# Results for crystals of space group P-3m1: band gaps

Listed below are 15 crystals of space group P-3m1 with their band gaps, as obtained from GLLB-SC calculations in GPAW 26.7.0. The crystal structures used here had been relaxed beforehand with r2SCAN+D3(BJ). The mean atomic mass listed in the table follows from the formula of each crystal rather than from the computed results.

| crystal | band gap (eV) | mean atomic mass (u) |
|---|---|---|
| MgH2O2 | 8.366 | 11.66 |
| CaH2O2 | 8.324 | 14.82 |
| ZnCd2Cl6 | 6.111 | 55.88 |
| ZnH2O2 | 5.011 | 19.88 |
| CdH2O2 | 3.860 | 29.28 |
| Ga2SeS | 2.295 | 62.62 |
| HfSn2S6 | 2.282 | 67.59 |
| In4SeS3 | 1.586 | 79.30 |
| ZrSn3Se4S4 | 1.408 | 74.29 |
| Hf2Se3S | 1.298 | 104.33 |
| HfSn4Se10 | 1.158 | 96.20 |
| SiSn3Se4S4 | 1.078 | 69.03 |
| ZrHf4Se10 | 1.072 | 106.33 |
| TiSn3Se4S4 | 0.871 | 70.68 |
| GeSn3Se4S4 | 0.607 | 72.74 |

In general, a higher mean atomic mass goes with a smaller band gap in this table, although the relation does not hold for every pair. An exception to this tendency is In4SeS3: its mean atomic mass is higher than that of SiSn3Se4S4 (79.30 u against 69.03 u), yet its band gap is larger (1.586 eV against 1.078 eV). At the upper end of the range of band gap lies MgH2O2 with 8.366 eV. At the lower end lies GeSn3Se4S4 with 0.607 eV. The ability to make all of these crystals is not demonstrated by the calculations. Some exist only on paper.